In this experiment 8 films with (10-10) faces were calculated with r2SCAN+SOC in the unnamed plane-wave code, and their density of states near the Fermi level, work function and mean nearest-neighbour distance are set out below.

```
crystal	crystal structure	film	DOS within 0.2 eV of the Fermi level (states/eV per atom)	work function (eV)	mean nearest-neighbour distance (Å)
Ti2ReWSi2(10-10)	–	8 Å, W at the surface	0.8	4.60	2.490
AgPtBi2(10-10)	P-3m1	7.7 Å	0.6	4.27	2.802
WB3(10-10)	R-3m	6.0 Å	0.3	5.39	1.803
Ti2ReMoSi2(10-10)	–	8 Å, Mo at the surface	0.8	4.46	2.481
Ta3Nb2N5(10-10)	–	7 Å, Nb at the surface	0.4	4.17	2.073
Ta3V2N5(10-10)	–	7 Å, V at the surface	0.5	3.98	2.021
TiReSi(10-10)	–	8 Å, Re at the surface	0.7	4.57	2.480
TaN(10-10)	–	7 Å, Ta at the surface	0.4	4.54	2.074
```

The density of states near the Fermi level and the mean nearest-neighbour distance broadly go together: crystals whose density of states near the Fermi level is higher mostly have a larger mean nearest-neighbour distance. An exception is Ti2ReMoSi2(10-10): its density of states near the Fermi level is higher than that of AgPtBi2(10-10) (0.8 states/eV per atom against 0.6 states/eV per atom), yet its mean nearest-neighbour distance is smaller (2.481 Å against 2.802 Å).